The maximum zone-centre phonon frequency without LO shift, lattice parameter a and density of states near the Fermi level of 14 crystals with the Heusler structure were computed with VASP 6.6.1, using PBE, and are shown in the following table.

| crystal | max. phonon at Γ, no LO shift (cm⁻¹) | a (Å) | DOS within 0.2 eV of the Fermi level (states/eV per atom) |
|---|---|---|---|
| LiAl2Pd | 419.2 | 6.104 | 0.226 |
| LiGa2Ni | 401.7 | 5.926 | 0.270 |
| Al2CoRu | 343.5 | 5.869 | 0.509 |
| Li2MgSn | 329.1 | 6.681 | 0.236 |
| Li2MgCd | 320.4 | 6.693 | 0.360 |
| NbAlW2 | 304.9 | 6.383 | 0.923 |
| AlNi2W | 295.7 | 5.904 | 0.676 |
| TaAlRu2 | 294.3 | 6.183 | 0.031 |
| CdFeCo2 | 234.1 | 5.966 | 0.963 |
| Ta2CoMo | 232.7 | 6.312 | 0.691 |
| TaZn2Ru | 232.0 | 6.170 | 0.435 |
| TiTaCu2 | 223.6 | 6.197 | 1.161 |
| LaMgAg2 | 165.6 | 7.265 | 0.940 |
| TaPtRu2 | 127.5 | 6.273 | 1.361 |

- No crystal in the table exceeds the density of states near the Fermi level of TaPtRu2, which is 1.361 states/eV per atom, and none falls below that of TaAlRu2, which is 0.031 states/eV per atom.
- Crystals with a higher density of states near the Fermi level mostly have a lower maximum zone-centre phonon frequency without LO shift.
- Compare Al2CoRu with TaAlRu2. The density of states near the Fermi level of Al2CoRu is higher (0.509 states/eV per atom against 0.031 states/eV per atom), while its maximum zone-centre phonon frequency without LO shift is higher (343.5 cm⁻¹ against 294.3 cm⁻¹), contrary to the tendency.
- We also find the tendency broken for NbAlW2 relative to TaZn2Ru. Even though the density of states near the Fermi level of NbAlW2 is higher (0.923 states/eV per atom, against 0.435 states/eV per atom for TaZn2Ru), the computed maximum zone-centre phonon frequency without LO shift of NbAlW2, 304.9 cm⁻¹, is higher than the 232.0 cm⁻¹ obtained for TaZn2Ru.
- NbAlW2 and LaMgAg2 have nearly the same density of states near the Fermi level (0.923 states/eV per atom and 0.940 states/eV per atom) but clearly different maximum zone-centre phonon frequency without LO shift (304.9 cm⁻¹ and 165.6 cm⁻¹).
- The 4 crystals that contain lithium have a mean density of states near the Fermi level of 0.273 states/eV per atom. For the others, the mean is 0.769 states/eV per atom.